### Table of band gap and density, crystals of space group P3m1 that contain phosphorus

Set: 8 crystals of space group P3m1 that contain phosphorus. Quantities: band gap and density. Source: LDA calculations in CP2K 2026.2. The column of mean atomic mass needs no calculation. The formula fixes it.

```
crystal	mean atomic mass (u)	band gap (eV)	density (g/cm³)
In6Sb2AsP3	91.69	0.000	5.402
Al6AsP5	32.64	1.193	2.660
Ga6Sb2AsP3	69.14	0.000	5.049
Al2Ga4P3N3	38.98	0.000	4.297
Al2Ga3InP6	46.98	1.060	3.781
In6As3P2N	82.47	0.000	5.590
Al6Sb2AsP3	47.77	0.258	3.449
AlIn3P4	61.92	0.987	4.355
```

Split the table by whether the crystals contain aluminium. The 5 that do have a mean band gap of 0.700 eV. The others have 0.000 eV. A larger band gap usually goes with a lower density in this table. The trend fails for Al2Ga3InP6 against Al6Sb2AsP3. Band gap: 1.060 eV and 0.258 eV. Density: 3.781 g/cm³ and 3.449 g/cm³. The density of Al2Ga3InP6 is higher despite the larger band gap.